# Table of distance to the site's neighbours and substitution energy for point defects in crystals that contain oxygen

This table covers 15 point defects in crystals that contain oxygen. For each crystal it gives distance to the site's neighbours and substitution energy. The values come from MACE-MPA-0 calculations run in MACE.

```json
[
  {"crystal": "Ba3Zr2HfO9", "crystal structure": "P-3m1", "defect": "Sr-doped, cell of 30 atoms", "mean distance to neighbours (Å)": 2.9729, "substitution energy (eV)": 0.13},
  {"crystal": "YNbO4", "crystal structure": "P2/c", "defect": "H-doped, cell of 24 atoms", "mean distance to neighbours (Å)": 1.9640, "substitution energy (eV)": 4.35},
  {"crystal": "CaZnC2O6", "crystal structure": "R-3", "defect": "Ga-doped, cell of 40 atoms", "mean distance to neighbours (Å)": 1.7766, "substitution energy (eV)": 1.82},
  {"crystal": "AlGaO3", "crystal structure": "–", "defect": "Zn-doped, sheet, cell of 35 atoms", "mean distance to neighbours (Å)": 1.9589, "substitution energy (eV)": 0.86},
  {"crystal": "MgSiO3", "crystal structure": "R-3", "defect": "Li-doped, cell of 40 atoms", "mean distance to neighbours (Å)": 2.1808, "substitution energy (eV)": 1.49},
  {"crystal": "Mg2As2O7", "crystal structure": "C2/m", "defect": "P-doped, cell of 33 atoms", "mean distance to neighbours (Å)": 1.5545, "substitution energy (eV)": -3.89},
  {"crystal": "Zn3AlInO6", "crystal structure": "R3m", "defect": "Ga-doped, cell of 44 atoms", "mean distance to neighbours (Å)": 1.9072, "substitution energy (eV)": -0.57},
  {"crystal": "KNbO3", "crystal structure": "Amm2", "defect": "Ge-doped, cell of 40 atoms", "mean distance to neighbours (Å)": 2.0091, "substitution energy (eV)": 5.49},
  {"crystal": "TiSiO4", "crystal structure": "P321", "defect": "Ag-doped, cell of 36 atoms", "mean distance to neighbours (Å)": 2.0677, "substitution energy (eV)": 11.44},
  {"crystal": "Mg2CdO3", "crystal structure": "P-3m1", "defect": "N-doped, cell of 24 atoms", "mean distance to neighbours (Å)": 2.2357, "substitution energy (eV)": 4.54},
  {"crystal": "AlGa3O6", "crystal structure": "Cm", "defect": "S-doped, cell of 30 atoms", "mean distance to neighbours (Å)": 2.1765, "substitution energy (eV)": 4.23},
  {"crystal": "MgZnO2", "crystal structure": "R-3m", "defect": "In-doped, +1% biaxial strain in the (0001) plane, cell of 28 atoms", "mean distance to neighbours (Å)": 2.2100, "substitution energy (eV)": 1.09},
  {"crystal": "GeO2", "crystal structure": "P4_2/mnm", "defect": "N-doped, cell of 24 atoms", "mean distance to neighbours (Å)": 1.8839, "substitution energy (eV)": 4.38},
  {"crystal": "CuBiSeO", "crystal structure": "P4/nmm", "defect": "Cl-doped, cell of 32 atoms", "mean distance to neighbours (Å)": 3.2253, "substitution energy (eV)": -0.71},
  {"crystal": "Ti4Cu2O", "crystal structure": "F-43m", "defect": "Zn-doped, cell of 28 atoms", "mean distance to neighbours (Å)": 2.5213, "substitution energy (eV)": -0.08}
]
```

In this table, the substitution energy and the distance to the site's neighbours show no clear relation. For Cl-doped CuBiSeO, the distance to the site's neighbours is 3.2253 Å. No other crystal in the table reaches this value. At the other end, P-doped Mg2As2O7 has the smallest distance to the site's neighbours, 1.5545 Å. Each defect is neutral. Its energy is computed for exchange of atoms with the pure elements.